Calculated band gaps for crystals of 5 elements

Calculations with LDA in Elk were carried out for 6 crystals of 5 elements, and the resulting band gaps are collected in the table. The structures used were not relaxed with the present method but had been relaxed earlier with PBE. Unlike the other columns, the mean atomic mass is taken from the formula rather than from the calculations.

| crystal | mean atomic mass (u) | band gap (eV) |
|---|---|---|
| Ga2In2SbAsP2 (Pmm2) | 78 | 0.0 |
| LiAgSnSbAs (Pmm2) | 86 | 0.0 |
| CsRbHf2Cu2N4 (I-42m) | 76 | 0.2 |
| MgZn2CdTe2Se2 (Cmm2) | 85 | 0.6 |
| NaLiTiCu2Se4 (P-42m) | 58 | 1.2 |
| KNaNbSbO6 (F-43m) | 37 | 2.2 |

A higher mean atomic mass mostly goes together with a smaller band gap in this table. An exception is found for MgZn2CdTe2Se2 and Ga2In2SbAsP2: MgZn2CdTe2Se2 has the higher mean atomic mass of the two (85 u against 78 u), yet its band gap is larger (0.6 eV against 0.0 eV). With LDA, calculated band gaps tend to come out smaller than the measured values.